The table below lists surface energy and mean nearest-neighbour distance for 7 films with (001) faces, calculated with PET-OMat-S in UPET 0.3.1.

| crystal | crystal structure | film | surface energy (J/m²) | mean nearest-neighbour distance (Å) |
|---|---|---|---|---|
| ZrTiO4(001) | P2_1 | 10.2 Å | 2.2 | 1.9305 |
| PtP2(001) | Pa-3 | 11.4 Å | 1.3 | 2.2492 |
| Co2Ni3(001) | Immm | 12.2 Å | 2.6 | 2.4151 |
| FeSb2(001) | Pnnm | 6.2 Å | 0.9 | 2.4886 |
| Ti2Si3Ge(001) | P2/c | 8.6 Å | 1.6 | 2.5306 |
| CdSb4(001) | P2_1/c | 13.6 Å | 0.3 | 2.8661 |
| In(001) | I4/mmm | 11.3 Å | 0.4 | 3.3594 |

The highest surface energy in the table belongs to Co2Ni3(001) at 2.6 J/m², the lowest to CdSb4(001) at 0.3 J/m². The table shows a tendency for mean nearest-neighbour distance to be smaller where surface energy is higher. An exception: Co2Ni3(001) has a surface energy of 2.6 J/m² against 2.2 J/m² for ZrTiO4(001), so the higher value, but a mean nearest-neighbour distance of 2.4151 Å against 1.9305 Å, which is larger.